**Poisson's ratio and density of crystals of space group R3**

We calculated the Poisson's ratio and density for 8 crystals of space group R3, using MACE-MPA-0 in MACE 0.3.16, and collected the results in the table that follows. The mean atomic mass is just the formula worked out, not something the calculations produce.

```
crystal      Poisson's ratio  density (g/cm³)  mean atomic mass (u)
Ru4Si3Sn               0.263              8.8                 75.91
Ru8Si7Ge               0.245              8.4                 67.36
LuScO3                 0.286              7.0                 53.58
YGaIn2O6               0.324              6.3                 48.43
ScGaIn2O6              0.312              6.1                 44.03
Li4Ta3NbO12            0.224              6.5                 42.78
AlGaIn2O6              0.304              6.3                 42.23
Sc2TiInO6              0.324              4.8                 34.86
```

On the whole, the higher the Poisson's ratio, the lower the density, as a rule rather than without fail. An exception is Ru4Si3Sn: its Poisson's ratio is higher than that of Li4Ta3NbO12 (0.263 against 0.224), yet its density is higher (8.8 g/cm³ against 6.5 g/cm³). Averaged over the 4 crystals that contain indium, the Poisson's ratio is 0.316. For the remaining ones it is 0.255.